The table listed the band gap and effective electron mass of 6 crystals of four elements, calculated with PBE+D3(BJ) in VASP 6.6.1. The crystal structures had been relaxed beforehand with PBE. The mean atomic mass was not a calculated result. It followed directly from the chemical formula.

| crystal | band gap (eV) | mean atomic mass (u) | electron mass (mₑ) |
|---|---|---|---|
| Na2Li4CdCl8 (I4/mmm) | 4.19 | 31 | 0.51 |
| NaLi5CdCl8 (Immm) | 4.18 | 30 | 0.50 |
| Na2Li2SeS3 (P3m1) | 0.89 | 29 | 0.43 |
| LaLuAl2O6 (Pmma) | 4.27 | 46 | 0.83 |
| Cs2Au2I3Br3 (Fmm2) | 0.60 | 128 | 0.21 |
| MgGeAsP (I2_12_12_1) | 1.05 | 51 | 0.11 |

The largest effective electron mass was calculated for LaLuAl2O6, at 0.83 mₑ, and the smallest effective electron mass for MgGeAsP, at 0.11 mₑ. The table showed a tendency for crystals of larger band gap to have a larger effective electron mass. Compared with Na2Li2SeS3, MgGeAsP had a larger band gap, 1.05 eV against 0.89 eV, but a smaller effective electron mass, 0.11 mₑ against 0.43 mₑ, contrary to the tendency. Na2Li4CdCl8 and LaLuAl2O6 had nearly the same band gap, 4.19 eV and 4.27 eV, but clearly different values of effective electron mass, 0.51 mₑ and 0.83 mₑ.

As is usual with PBE+D3(BJ), the calculated band gaps were expected to be smaller than measured values.